**Outward shift of the neighbours, maximum shift of a host atom, defect formation energy and density of states near the Fermi level computed for a set of hafnium vacancies**

Computed values of the outward shift of the neighbours, maximum shift of a host atom, defect formation energy and density of states near the Fermi level are given for 9 hafnium vacancies. We used r2SCAN within VASP 6.6.1.

```
crystal	crystal structure	defect	mean outward shift of neighbours (Å)	max. shift of a host atom (Å)	defect formation energy (eV)	DOS within 0.4 eV of the Fermi level (states/eV per atom)
Zr2Hf2C3N	R-3m	Hf vacancy, cell of 31 atoms	0.12	0.14	7.1	0.2
HfTaC2	R-3m	Hf vacancy, cell of 27 atoms	0.07	0.09	6.1	0.2
HfH2	I4/mmm	Hf vacancy, cell of 47 atoms	0.01	0.06	-0.1	0.2
Hf4CN3	Pm-3m	Hf vacancy (next to 6 N), cell of 31 atoms	0.09	0.09	2.2	0.2
HfTi3C2N2	Pmmm	Hf vacancy, cell of 31 atoms	0.04	0.09	6.8	0.3
ZrHf3N4	Pmmm	Hf vacancy (site 1 of 2), cell of 31 atoms	0.07	0.08	1.9	0.3
ZrHfMo2Si2	Pmc2_1	Hf vacancy, cell of 23 atoms	-0.05	0.13	4.1	0.4
ZrHfTa2Si4	Pmm2	Hf vacancy, cell of 31 atoms	-0.07	0.25	2.5	0.5
Hf3Si2	P4/mbm	Hf vacancy (6-fold site), cell of 29 atoms	-0.03	0.05	4.1	0.6
```

- Among these crystals, the outward shift of the neighbours is largest for the Hf vacancy in Zr2Hf2C3N (0.12 Å). It is smallest for the Hf vacancy in ZrHfTa2Si4 (-0.07 Å).
- A higher density of states near the Fermi level usually goes with a smaller outward shift of the neighbours in this set.
- Compare the Hf vacancy in ZrHf3N4 with the Hf vacancy in HfH2. The density of states near the Fermi level is higher for the Hf vacancy in ZrHf3N4 (0.3 states/eV per atom against 0.2 states/eV per atom). The outward shift of the neighbours is larger for the Hf vacancy in ZrHf3N4 (0.07 Å against 0.01 Å).
- We separate the 3 crystals that contain silicon from the rest. Their mean outward shift of the neighbours is -0.05 Å, against 0.07 Å for the others.

The pure elements serve as the source and sink of atoms for each defect energy. All defects are neutral.